Below are calculated ionisation energy and minimum direct gap for 9 films with (100) faces. The calculations used PW91 and ran in GPAW. The structures themselves were not relaxed here. That was done before, with PBEsol.

```
crystal          crystal structure                    film  ionisation energy (eV)  minimum direct gap (eV)
Ga2O3(100)                    C2/m                  11.9 Å                     7.1                    2.281
Ti4SO7(100)                      –  12 Å, S at the surface                     6.9                    1.656
TaNO(100)                     C2/m                  18.6 Å                     6.9                    2.307
TiO2(100)                        –  12 Å, O at the surface                     6.1                    1.894
Li3PS4(100)                  I-42m                   5.5 Å                     5.7                    2.736
Ga2PN(100)                  Pmn2_1                   5.2 Å                     5.6                    1.620
Si2GeC(100)                 Pmn2_1                  10.2 Å                     4.9                    0.726
Sc2GeTe3Se(100)               Imm2                   8.6 Å                     4.6                    0.594
Si3GeSn2(100)                 Imm2         8.2 Å, H-capped                     4.5                    0.985
```

Sort the crystals by ionisation energy, and the minimum direct gap mostly climbs along with it. Ti4SO7(100) and Li3PS4(100) go against the trend. The ionisation energy is 6.9 eV for Ti4SO7(100) and 5.7 eV for Li3PS4(100). But the minimum direct gap is 1.656 eV for Ti4SO7(100) and 2.736 eV for Li3PS4(100), so it is smaller for Ti4SO7(100). The minimum direct gap ranges from 0.594 eV for Sc2GeTe3Se(100) up to 2.736 eV for Li3PS4(100). On average, the minimum direct gap is 0.768 eV for the 3 crystals that contain germanium, and 2.082 eV for the others.